For 12 crystals that contain tellurium, Poisson's ratio, Debye temperature and minimum optical phonon frequency were computed with MACE-MPA-0+D3(BJ), using MACE, and are collected below. The mean atomic mass is not a calculated result but follows directly from the formula.

| crystal | structure | Poisson's ratio | mean atomic mass (u) | elastic Debye temperature (K) | min. optical phonon at Γ (cm⁻¹) |
|---|---|---|---|---|---|
| Li2HfTeO6 | R3 | 0.2128 | 41.60 | 560.66 | 152.7 |
| NbCu3Te3Se | R3m | 0.2171 | 93.16 | 217.56 | 55.0 |
| InSb3Te4Se2 | Cm | 0.3160 | 114.84 | 157.79 | 40.6 |
| LiAlCd2Te4 | I-42m | 0.3449 | 96.14 | 161.24 | 37.0 |
| ZnCdHgTe3 | Cm | 0.3546 | 126.86 | 155.76 | 27.2 |
| Zn4CdTeSe4 | Imm2 | 0.3492 | 81.74 | 213.97 | 24.7 |
| Li3NbTe3Se | R3m | 0.3058 | 71.94 | 140.22 | 23.0 |
| MgCd2HgTe4 | Cm | 0.3650 | 120.01 | 145.46 | 20.1 |
| MgHg4Te5 | Imm2 | 0.3509 | 146.47 | 139.60 | 20.1 |
| CdHg4Te5 | Imm2 | 0.3557 | 155.28 | 133.19 | 19.7 |
| Hg4Te3Se | R3m | 0.3581 | 158.02 | 130.94 | 18.2 |
| Zn3Hg3Te5S | P3m1 | 0.3711 | 122.33 | 149.11 | 16.8 |

Li2HfTeO6 has the highest minimum optical phonon frequency of the set, 152.7 cm⁻¹, while the lowest minimum optical phonon frequency is that of Zn3Hg3Te5S, 16.8 cm⁻¹. Crystals with a higher Poisson's ratio tend to have a lower minimum optical phonon frequency, though not in every case. Not every pair follows the tendency. The Poisson's ratio of LiAlCd2Te4 is higher than that of Li3NbTe3Se (0.3449 versus 0.3058), while its minimum optical phonon frequency of 37.0 cm⁻¹ is higher than the 23.0 cm⁻¹ of Li3NbTe3Se.